# Change in volume per atom, maximum gap near the Fermi level and maximum atomic spin moment of nitrogen-doped crystals

What follows is a table of 6 nitrogen-doped crystals. The change in volume per atom, maximum gap near the Fermi level and maximum atomic spin moment given for each were calculated in VASP 6.6.1 with PBE+D3(BJ).

| crystal | crystal structure | defect | change in volume (%) | max. gap near the Fermi level (eV) | max. spin moment of an atom (μB) |
|---|---|---|---|---|---|
| SnSeS | P3m1 | N-doped, cell of 24 atoms | -2.694 | 0.3 | 0.38 |
| Sn2SeS3 | P3m1 | N-doped, cell of 24 atoms | -2.157 | 0.3 | 0.49 |
| SnS2 | P6_3mc | N-doped, cell of 24 atoms | -1.796 | 0.4 | 0.53 |
| HgS | P3_221 | N-doped, cell of 24 atoms | -1.202 | 0.5 | 0.58 |
| HgO | Pnma | N-doped, cell of 32 atoms | 0.143 | 0.6 | 0.52 |
| CaH2O2 | P-3m1 | N-doped, cell of 30 atoms | 1.027 | 3.2 | 0.56 |

Of all the crystals in the table, N-doped HgS has the largest maximum atomic spin moment, 0.58 μB, and N-doped SnSeS the smallest, 0.38 μB. Crystals with a larger change in volume per atom tend to have a larger maximum atomic spin moment as well, though the rule is not without exceptions. Exceptions exist, and N-doped HgO and N-doped SnS2 provide one. Although N-doped HgO has the larger change in volume per atom of the two, 0.143 % against -1.796 %, its maximum atomic spin moment of 0.52 μB is smaller than that of N-doped SnS2, 0.53 μB. Taking the 3 crystals that contain tin on their own, we find a mean maximum atomic spin moment of 0.47 μB. For the remaining crystals the mean is 0.55 μB.